Collected here are the minimum direct gaps of 16 crystals of three elements, as obtained from PBE calculations in VASP 6.6.1. No calculation is needed for the mean atomic mass, which is given by the formula.

\begin{tabular}{lrrr}
\hline
crystal & structure & minimum direct gap (eV) & mean atomic mass (u) \\
\hline
CaHCl & P4/nmm & 3.91 & 25.51 \\
NaCoO2 & P6\_3/mmc & 0.91 & 28.48 \\
CaGe2O5 & P-1 & 2.43 & 33.17 \\
Si14GeSn & P-4m2 & 0.33 & 36.53 \\
ZnSnF6 & Pm & 1.75 & 37.26 \\
AlCuS2 & Pmn2\_1 & 0.42 & 38.66 \\
SbAsO4 & Pnna & 1.88 & 43.45 \\
Si6Ge5Sn & Cm & 0.23 & 54.20 \\
ZnSnP2 & P-4m2 & 0.45 & 61.51 \\
Hf3Ge3N8 & Cc & 2.25 & 61.82 \\
CdSnO2 & Pm & 0.66 & 65.78 \\
GaSb2P3 & P3m1 & 0.58 & 67.69 \\
Ba3Zr2S7 & I4/mmm & 0.82 & 68.24 \\
Zn2CdSe3 & Imm2 & 0.82 & 80.01 \\
Sn2TeS & Pm & 0.59 & 99.27 \\
Cd3PbTe4 & R3m & 0.93 & 131.85 \\
\hline
\end{tabular}

Comparing mean atomic mass with minimum direct gap across the table reveals no clear pattern.